### A computational survey of band gap, electron affinity and ionisation energy in films with (100) faces

Here I report calculated band gap, electron affinity and ionisation energy for 7 films with (100) faces. All values come from rVV10 calculations carried out in VASP. The geometries come from an earlier relaxation with r2SCAN, not from the method used for the properties.

```
crystal	crystal structure	film	band gap (eV)	electron affinity (eV)	ionisation energy (eV)
SrBrF(100)	P4/nmm	6.3 Å	3.42	2.0	5.5
Ag3PSe4(100)	Pmn2_1	3.9 Å	1.14	4.3	5.4
Ba2SnPbO6(100)	I4/m	5.9 Å	1.03	4.3	5.3
Zn3TeSeS(100)	Imm2	4.0 Å	1.74	3.5	5.3
Si3Sn(100)	Pmn2_1	4.0 Å, H-capped	2.01	3.1	5.1
AlGa2Sb3(100)	Imm2	4.3 Å	1.00	4.0	5.0
YSc4N5(100)	C2/m	18.6 Å	0.35	3.7	4.1
```

Of all entries, SrBrF(100) has the largest band gap (3.42 eV) and YSc4N5(100) the smallest (0.35 eV). Crystals with a larger band gap tend to have a higher ionisation energy as well. An exception is found for Si3Sn(100) and Ag3PSe4(100): the band gap of Si3Sn(100) is larger (2.01 eV against 1.14 eV), yet its ionisation energy is lower (5.1 eV against 5.4 eV).